### Crystals of four elements and their calculated density of states at the Fermi level and net spin moment per atom

r2SCAN calculations with VASP were performed for 7 crystals of four elements, and the resulting density of states at the Fermi level and net spin moment per atom are given in the table. Structural relaxation was performed separately, using PBEsol, before the properties were computed.

```json
[
  {"crystal": "La2AlRuO6", "structure": "R-3", "DOS at the Fermi level (states/eV per atom)": 0.52, "net moment per atom (μB)": 0.100},
  {"crystal": "HfCoNiSi2", "structure": "I-4m2", "DOS at the Fermi level (states/eV per atom)": 0.41, "net moment per atom (μB)": 0.219},
  {"crystal": "FeMoBiP", "structure": "P3m1", "DOS at the Fermi level (states/eV per atom)": 0.68, "net moment per atom (μB)": 0.431},
  {"crystal": "Mn2AlGaGe2", "structure": "P4mm", "DOS at the Fermi level (states/eV per atom)": 0.31, "net moment per atom (μB)": 0.769},
  {"crystal": "Pr3BePSe4", "structure": "P-43m", "DOS at the Fermi level (states/eV per atom)": 2.57, "net moment per atom (μB)": 0.665},
  {"crystal": "La2AlFeO6", "structure": "R-3", "DOS at the Fermi level (states/eV per atom)": 0.84, "net moment per atom (μB)": 0.249},
  {"crystal": "Rb2VAsP", "structure": "Immm", "DOS at the Fermi level (states/eV per atom)": 0.41, "net moment per atom (μB)": 0.385}
]
```

- Among the crystals listed, Pr3BePSe4 exhibits the highest density of states at the Fermi level, at 2.57 states/eV per atom, while Mn2AlGaGe2 exhibits the lowest, at 0.31 states/eV per atom.
- A clear connection between net spin moment per atom and density of states at the Fermi level cannot be established from these data.
- The mean density of states at the Fermi level is 1.22 states/eV per atom for the 3 members that contain phosphorus and 0.52 states/eV per atom for the remainder of the set.